**Calculated elastic constant C13, Debye temperature, formation energy and Poisson's ratio of crystals of space group P3m1**

The table below lists the elastic constant C13, Debye temperature, formation energy and Poisson's ratio of 13 crystals of space group P3m1, calculated with PBEsol in the unnamed code.

| crystal | C13 (GPa) | elastic Debye temperature (K) | formation energy (eV/atom) | Poisson's ratio |
|---|---|---|---|---|
| Y3Sc2InN6 | 94.74 | 625 | -1.541 | 0.236 |
| Nb3VCN3 | 139.69 | 768 | -1.040 | 0.246 |
| Nb2Mo2CN3 | 188.36 | 788 | -0.777 | 0.226 |
| Al3CoNiRu | 106.16 | 550 | -0.649 | 0.282 |
| ZrTa3Al2C2 | 116.73 | 472 | -0.620 | 0.228 |
| AlGa2As2P | 36.82 | 377 | -0.381 | 0.254 |
| InAgSe2 | 36.10 | 147 | -0.295 | 0.408 |
| GaIn5SbP5 | 34.37 | 274 | -0.155 | 0.296 |
| HfTa2SiC4 | 151.78 | 363 | -0.007 | 0.351 |
| In3Bi2P | 27.11 | 161 | 0.043 | 0.331 |
| Ga2InBi2P | 28.79 | 181 | 0.048 | 0.320 |
| Ag2RhIr | 116.72 | 308 | 0.164 | 0.335 |
| GePb2C | 42.28 | 168 | 1.044 | 0.356 |

A higher Debye temperature tends to go with a lower formation energy, although the relation is not strict. Compared with InAgSe2, Ag2RhIr has a higher Debye temperature (308 K versus 147 K) but a higher formation energy (0.164 eV/atom versus -0.295 eV/atom), contrary to the general pattern. Separating the 3 crystals that contain nitrogen from the rest gives mean formation energy values of -1.119 eV/atom and -0.081 eV/atom respectively. Among these crystals, GePb2C shows the highest formation energy (1.044 eV/atom), while Y3Sc2InN6 shows the lowest (-1.541 eV/atom).